Table of formation energy, density and volume per atom for crystals that contain palladium

This entry records formation energy, density and volume per atom of 11 crystals that contain palladium. The values were calculated with PET-OMat-S, using UPET. The mean atomic mass was derived from the formula alone.

| crystal | structure | formation energy (eV/atom) | density (g/cm³) | mean atomic mass (u) | volume per atom (Å³) |
|---|---|---|---|---|---|
| In3Ni2Cu3Pd4 | P3m1 | -0.200 | 9.88 | 89.85 | 15.10 |
| ZrHfAl2Pd2 | P-62m | -0.758 | 8.36 | 89.42 | 17.75 |
| La7Pd3 | P6_3mc | -0.518 | 6.89 | 129.16 | 31.11 |
| MnPd | P-3m1 | 0.003 | 10.27 | 80.68 | 13.05 |
| CsRbHgPdI6 | I-4m2 | -0.891 | 4.85 | 128.68 | 44.08 |
| V3Pd | Pm-3n | -0.115 | 7.77 | 64.81 | 13.86 |
| BaPdS3 | P6_3/mmc | -0.905 | 4.75 | 67.99 | 23.75 |
| NiPd2RuSi4 | Pm | -0.540 | 7.23 | 60.62 | 13.92 |
| Co2Ni2PdSi10 | Imm2 | -0.375 | 5.07 | 41.50 | 13.58 |
| Mg4Pd | Ccce | -0.190 | 3.02 | 40.73 | 22.36 |
| CoPd | WC type | 0.095 | 10.27 | 82.68 | 13.37 |

In most pairs of crystals, the one with the larger volume per atom had the lower density. Against this tendency, ZrHfAl2Pd2 had a larger volume per atom than Co2Ni2PdSi10 (17.75 Å³ and 13.58 Å³) but a higher density (8.36 g/cm³ and 5.07 g/cm³).

Mean atomic mass explains why ZrHfAl2Pd2 was denser than Co2Ni2PdSi10 even with a larger volume per atom. Its atoms averaged 89.42 u, those of Co2Ni2PdSi10 only 41.50 u, and density is the mean atomic mass divided by the volume per atom. Although Co2Ni2PdSi10 and CoPd were close in volume per atom (13.58 Å³, 13.37 Å³), their density was not: 5.07 g/cm³ for Co2Ni2PdSi10, 10.27 g/cm³ for CoPd.